The table covers 10 films with (110) faces that contain rhodium. Each row gives the surface energy and work function as calculated with PBEsol in GPAW.

```
crystal          crystal structure    film  surface energy (J/m²)  work function (eV)
YRh(110)                 CsCl type   7.2 Å                  1.460               3.741
RhPb(110)                CsCl type  11.7 Å                  0.488               4.246
Al3Rh(110)                  P4/mmm  10.1 Å                  1.658               4.565
Nb2GaRh(110)                  Pmmm   9.3 Å                  2.004               4.734
TiAlCoRh(110)                 P4mm   6.4 Å                  1.949               4.745
Al4CoRh2Ru(110)               P4mm   8.3 Å                  2.317               4.860
AlCo2Rh(110)                  Pmmm   6.3 Å                  1.868               4.909
FeRh(110)                CsCl type  10.5 Å                  2.205               4.932
PdRh(110)                   P4/mmm  11.5 Å                  2.288               5.196
PtRh(110)                   P4/mmm   5.8 Å                  2.454               5.455
```

PtRh(110) has the largest work function in the table at 5.455 eV, and YRh(110) the smallest work function at 3.741 eV. There is a tendency for the surface energy to be higher where the work function is larger.

Compare AlCo2Rh(110) with Nb2GaRh(110): at 4.909 eV against 4.734 eV, the work function of AlCo2Rh(110) is larger, while its surface energy of 1.868 J/m² is lower than the 2.004 J/m² of Nb2GaRh(110). The trend also fails for FeRh(110) and Al4CoRh2Ru(110). For FeRh(110) the work function is 4.932 eV, against 4.860 eV for Al4CoRh2Ru(110), so its work function is larger. Its surface energy, however, is lower: 2.205 J/m² compared with 2.317 J/m².